For 14 crystals of two elements, the Fermi velocity, net spin moment per atom and degree of spin polarisation near the Fermi level were calculated with revPBE using GPAW 26.7.0. The results are tabulated below. All structures were taken from prior relaxations with PBEsol.

```
crystal,mean Fermi velocity (×10⁵ m/s),net moment per atom (μB),degree of spin polarisation (%)
FeO (P4_2/mmc),1.67,0.99,68.72
FeSi (zinc blende),1.99,0.49,69.91
NiPd (P-3m1),2.09,0.50,74.67
CoCu3 (Cu3Au type),2.37,0.30,70.34
FeSi (rock salt),2.58,0.58,63.07
VPt3 (Cu3Au type),2.66,0.32,72.10
FePd (CsCl type),2.92,1.69,83.44
Co3Pd (P-6m2),3.03,1.35,67.85
Al3Co (P-6m2),3.96,0.10,12.20
CoPt (P4/mmm),4.03,1.12,62.36
FeW3 (R-3m),4.58,0.55,30.93
IrRu (Cmmm),4.82,0.43,23.75
FePd (P4/mmm),4.84,1.62,57.25
MnPt (P4/mmm),5.33,2.14,12.22
```

In general, the degree of spin polarisation near the Fermi level was lower where the Fermi velocity was higher. FePd (CsCl type) and FeO went against this tendency. FePd (CsCl type) had the higher Fermi velocity (2.92 ×10⁵ m/s against 1.67 ×10⁵ m/s), yet its degree of spin polarisation near the Fermi level (83.44 %) was higher than that of FeO (68.72 %).

With an almost equal Fermi velocity, at 4.82 ×10⁵ m/s and 4.84 ×10⁵ m/s, IrRu and FePd (P4/mmm) still differed in the degree of spin polarisation near the Fermi level, at 23.75 % and 57.25 %. Of all entries, MnPt gave the highest Fermi velocity (5.33 ×10⁵ m/s) and FeO the lowest (1.67 ×10⁵ m/s).